# Computed minimum optical phonon frequency and density for crystals of space group P4/mmm

For 16 crystals of space group P4/mmm, the table gives the minimum optical phonon frequency and density as obtained from PBEsol calculations carried out with GPAW 26.7.0. Unlike the other columns, the mean atomic mass needs no calculation. It is fixed by the formula alone.

```json
[
  {"crystal": "Li2BrCl", "min. optical phonon at Γ (cm⁻¹)": 93.2, "density (g/cm³)": 2.94, "mean atomic mass (u)": 32.3},
  {"crystal": "LiCuCl2", "min. optical phonon at Γ (cm⁻¹)": -143.3, "density (g/cm³)": 3.69, "mean atomic mass (u)": 35.3},
  {"crystal": "CoPdSi4", "min. optical phonon at Γ (cm⁻¹)": 145.5, "density (g/cm³)": 5.47, "mean atomic mass (u)": 46.3},
  {"crystal": "Ti2AlCu", "min. optical phonon at Γ (cm⁻¹)": 160.5, "density (g/cm³)": 5.23, "mean atomic mass (u)": 46.6},
  {"crystal": "YTi2S4I", "min. optical phonon at Γ (cm⁻¹)": 40.6, "density (g/cm³)": 3.72, "mean atomic mass (u)": 55.0},
  {"crystal": "CaSn2PbO6", "min. optical phonon at Γ (cm⁻¹)": -205.6, "density (g/cm³)": 7.31, "mean atomic mass (u)": 58.1},
  {"crystal": "GaFe2Co3", "min. optical phonon at Γ (cm⁻¹)": 145.6, "density (g/cm³)": 8.77, "mean atomic mass (u)": 59.7},
  {"crystal": "Ge2SeS", "min. optical phonon at Γ (cm⁻¹)": -111.9, "density (g/cm³)": 5.25, "mean atomic mass (u)": 64.1},
  {"crystal": "Co2IrSi3", "min. optical phonon at Γ (cm⁻¹)": 54.2, "density (g/cm³)": 9.60, "mean atomic mass (u)": 65.7},
  {"crystal": "NaYAsBr", "min. optical phonon at Γ (cm⁻¹)": 62.1, "density (g/cm³)": 4.54, "mean atomic mass (u)": 66.7},
  {"crystal": "AlGaRu2", "min. optical phonon at Γ (cm⁻¹)": 149.3, "density (g/cm³)": 9.30, "mean atomic mass (u)": 74.7},
  {"crystal": "CsCd4P3", "min. optical phonon at Γ (cm⁻¹)": 39.3, "density (g/cm³)": 5.58, "mean atomic mass (u)": 84.4},
  {"crystal": "KGeI2Br", "min. optical phonon at Γ (cm⁻¹)": -67.9, "density (g/cm³)": 4.05, "mean atomic mass (u)": 89.1},
  {"crystal": "NiAg3", "min. optical phonon at Γ (cm⁻¹)": 95.0, "density (g/cm³)": 10.57, "mean atomic mass (u)": 95.6},
  {"crystal": "LiTlI2", "min. optical phonon at Γ (cm⁻¹)": -123.6, "density (g/cm³)": 6.12, "mean atomic mass (u)": 116.3},
  {"crystal": "CsRbPb2I6", "min. optical phonon at Γ (cm⁻¹)": -30.3, "density (g/cm³)": 4.77, "mean atomic mass (u)": 139.4}
]
```

No clear trend links the density to the minimum optical phonon frequency among the entries listed. The mean minimum optical phonon frequency is 115.1 cm⁻¹ for the 3 crystals that contain cobalt and -3.3 cm⁻¹ for all other crystals in the table. In density, LiCuCl2 and YTi2S4I hardly differ (3.69 g/cm³ against 3.72 g/cm³). In minimum optical phonon frequency, however, they are well apart, at -143.3 cm⁻¹ and 40.6 cm⁻¹. The phonon frequencies are collected in the table. Following common practice, an imaginary frequency is written with a negative sign, and its presence means that this form of the structure is not stable. We should keep in mind that such calculations do not show whether every one of these crystals can be made. Some are known only on paper.